Using the unnamed code with AFQMC, the cohesive energies were calculated for 7 crystals that contain beryllium, and the results are collected below. The structures used here are those obtained from an earlier relaxation with r2SCAN. Unlike the other columns, the mean atomic mass is determined by the formula alone.

| crystal | structure | mean atomic mass (u) | cohesive energy (eV/atom) |
|---|---|---|---|
| BeAl2SiAs4 | I-42m | 49 | 3.838 |
| ZnBeSe2 | R3m | 58 | 3.438 |
| BeCdTeSe | Pmm2 | 82 | 3.007 |
| ZnBeTe2 | R3m | 82 | 2.954 |
| Be4Se3O | P-43m | 36 | 4.324 |
| BeO | wurtzite | 13 | 6.193 |
| MgBeC4 | Cmmm | 14 | 5.391 |

The highest cohesive energy in the table belongs to BeO (6.193 eV/atom). The lowest belongs to ZnBeTe2 (2.954 eV/atom). Cohesive energy and mean atomic mass broadly run against each other in this set, with a higher cohesive energy usually matched by a lower mean atomic mass.